### Gap between filled and empty levels and maximum atomic spin moment of point defects in crystals that contain silicon

Below you will find 9 point defects in crystals that contain silicon with their gap between filled and empty levels and maximum atomic spin moment, all of them computed with PBEsol in Quantum ESPRESSO. I should mention that the geometries were relaxed with PBE before these calculations were done.

| crystal | crystal structure | defect | gap between filled and empty levels (eV) | max. spin moment of an atom (μB) |
|---|---|---|---|---|
| Si2GeN4 | Cc | Ge vacancy, cell of 27 atoms | 0.0 | 0.46 |
| Y2Si2O7 | C2/m | 25% Ga | 0.0 | 0.20 |
| Si3N4 | I-43d | In-doped, cell of 28 atoms | 0.0 | 0.08 |
| MgSiN2 | P3m1 | C-doped, cell of 36 atoms | 0.0 | 0.32 |
| Si3Ge3N8 | Pm | 12.5% C | 0.1 | 0.37 |
| Y2SiGeO7 | Cm | Y vacancy, cell of 32 atoms | 0.0 | 0.42 |
| Sc2Si2O7 | C2/m | Al-doped, cell of 33 atoms | 0.4 | 0.29 |
| Si5GeN8 | Pm | C-doped, cell of 28 atoms | 0.3 | 0.38 |
| Si2GeO6 | C2 | 25% Al | 0.0 | 0.20 |

The maximum atomic spin moment does not follow the gap between filled and empty levels in any obvious pattern here. On average, the maximum atomic spin moment is 0.37 μB for the 5 crystals that contain germanium and 0.22 μB for the remaining ones. Of all the crystals here, the Ge vacancy in Si2GeN4 has the largest maximum atomic spin moment (0.46 μB), while In-doped Si3N4 has the smallest (0.08 μB).